**Calculated density and lattice parameter a of crystals of space group P-6m2 that contain nitrogen**

The table below lists the density and lattice parameter a of 7 crystals of space group P-6m2 that contain nitrogen, calculated with AM05 in Quantum ESPRESSO 7.5.

```
crystal  density (g/cm³)  a (Å)
TaNbN2              11.8   2.93
TaNb3N4             10.3   2.95
NbRuN2               9.0   2.92
Nb3MoN4              8.7   2.94
Nb3VN4               8.1   2.91
NbVN2                7.5   2.83
TiNbN2               7.0   2.90
```

On the whole, the density is higher where the lattice parameter a is larger, though the tendency is not strict. TaNb3N4 and TaNbN2 run against this tendency. TaNb3N4 has the larger lattice parameter a of the two (2.95 Å against 2.93 Å), yet its density is lower (10.3 g/cm³ against 11.8 g/cm³). The lattice parameter a ranges from 2.83 Å for NbVN2 to 2.95 Å for TaNb3N4.